For each of 9 films that contain cobalt, the table shows the density of states near the Fermi level and maximum atomic spin moment. These figures were computed with PBE, using SIESTA. The structures come from an earlier relaxation with PBEsol.

```
crystal        crystal structure    film  DOS within 0.2 eV of the Fermi level (states/eV per atom)  max. spin moment of an atom (μB)
FeCo(110)              CsCl type   5.9 Å                                                        0.7                              2.92
CoCu3(001)                  Cmcm   7.0 Å                                                        0.8                              1.73
TiCo2Sn(110)             Heusler   4.2 Å                                                        0.9                              0.00
MnFeCo2(010)                Imm2   8.0 Å                                                        0.9                              3.46
Co3Pd(110)                  Pmmm   6.2 Å                                                        1.1                              1.85
FeCo2Ni2(100)               C2/m  10.6 Å                                                        1.1                              2.75
Co2B(101)                 I4/mcm   7.9 Å                                                        1.2                              1.32
FeCoNi(010)                 Imm2   5.3 Å                                                        1.2                              2.95
CoPd(10-10)                 R-3m   4.6 Å                                                        1.3                              2.07
```

The density of states near the Fermi level is highest for CoPd(10-10), at 1.3 states/eV per atom, and lowest for FeCo(110), at 0.7 states/eV per atom. The density of states near the Fermi level and the maximum atomic spin moment show no clear relation in this table.